## Calculated formation energy and mean nearest-neighbour distance of crystals that contain niobium

What follows is a table of formation energy and mean nearest-neighbour distance for 7 crystals that contain niobium, computed with VASP at the r2SCAN level. The mean atomic mass in the table is not a result of the calculations but follows directly from the chemical formula.

| crystal | formation energy (eV/atom) | mean nearest-neighbour distance (Å) | mean atomic mass (u) |
|---|---|---|---|
| Nb2V2N5 (Cm) | -1.20 | 2.012 | 40 |
| YNbO4 (P2_1/c) | -3.41 | 2.010 | 41 |
| ZrTi3Nb2N6 (P3m1) | -1.69 | 2.157 | 42 |
| NaNb4O5F (P4/mmm) | -2.53 | 2.158 | 45 |
| TaNb2P3 (Immm) | -0.64 | 2.489 | 77 |
| TaNbW2C4 (P2/m) | -0.24 | 2.199 | 86 |
| Nb3WMo3 (R3m) | 0.32 | 2.708 | 107 |

Among the crystals listed, the largest mean nearest-neighbour distance belongs to Nb3WMo3 (2.708 Å) and the smallest mean nearest-neighbour distance to YNbO4 (2.010 Å). Looking at the mean nearest-neighbour distance and the mean atomic mass side by side, the two tend to increase together: a larger mean nearest-neighbour distance mostly comes with a higher mean atomic mass. An example that runs the other way is Nb2V2N5, whose mean nearest-neighbour distance of 2.012 Å is larger than the 2.010 Å of YNbO4, while its mean atomic mass, 40 u, is lower than the 41 u found for YNbO4. Not every crystal here is known to be makeable, since calculations of this kind do not settle that question, and some exist only on paper.